## Elastic constant C33, elastic constant C11 and formation energy for a set of crystals of 5 elements

We calculated the elastic constant C33, elastic constant C11 and formation energy of 13 crystals of 5 elements with PET-OMat-S in UPET 0.3.1 and give the results in the table.

\begin{tabular}{lrrr}
\hline
crystal & C33 (GPa) & C11 (GPa) & formation energy (eV/atom) \\
\hline
LiCdAgSiSe4 (I-4) & 50.7 & 55.63 & -0.598 \\
AlGaCo2Cu2Ru2 (P4mm) & 230.2 & 189.94 & -0.010 \\
Ti2Al2Ni2CuRu (P4mm) & 197.0 & 218.65 & -0.501 \\
In6SbAsP2N2 (P3m1) & 118.1 & 86.43 & 0.077 \\
Hf2TaNbC2N2 (R3m) & 433.1 & 465.57 & -1.153 \\
AlGaCu2Rh2Ru2 (P4mm) & 234.9 & 239.37 & -0.189 \\
TaWMo2CN3 (P3m1) & 712.5 & 592.41 & -0.487 \\
Ta2Nb2CrWN6 (P-6) & 519.0 & 421.06 & -0.769 \\
Mg2FeNi4RhC2 (I4/mmm) & 379.9 & 258.99 & -0.166 \\
YAl2Ga4AsN8 (I-4m2) & 193.9 & 92.00 & -0.558 \\
ZnAgAuGeTe4 (I-4) & 52.2 & 58.14 & -0.176 \\
NaLi2CuMoSe4 (P-42m) & 48.3 & 39.55 & -0.662 \\
ZrHfSiGeS2 (P-4m2) & 218.4 & 232.49 & -1.143 \\
\hline
\end{tabular}

Crystals with a higher elastic constant C11 mostly have a higher elastic constant C33 as well, though not in every case. This does not hold for Ti2Al2Ni2CuRu against AlGaCo2Cu2Ru2. With 218.65 GPa its elastic constant C11 is higher than the 189.94 GPa of AlGaCo2Cu2Ru2, but its elastic constant C33 is lower: 197.0 GPa compared with 230.2 GPa. The mean elastic constant C11 is 493.01 GPa for the 3 crystals that contain tantalum and 147.12 GPa for those that do not. No crystal here has an elastic constant C11 above that of TaWMo2CN3, which is 592.41 GPa, and none has one below that of NaLi2CuMoSe4, which is 39.55 GPa.

Whether every crystal listed here can actually be made is not something these calculations tell us. Some are known only on paper.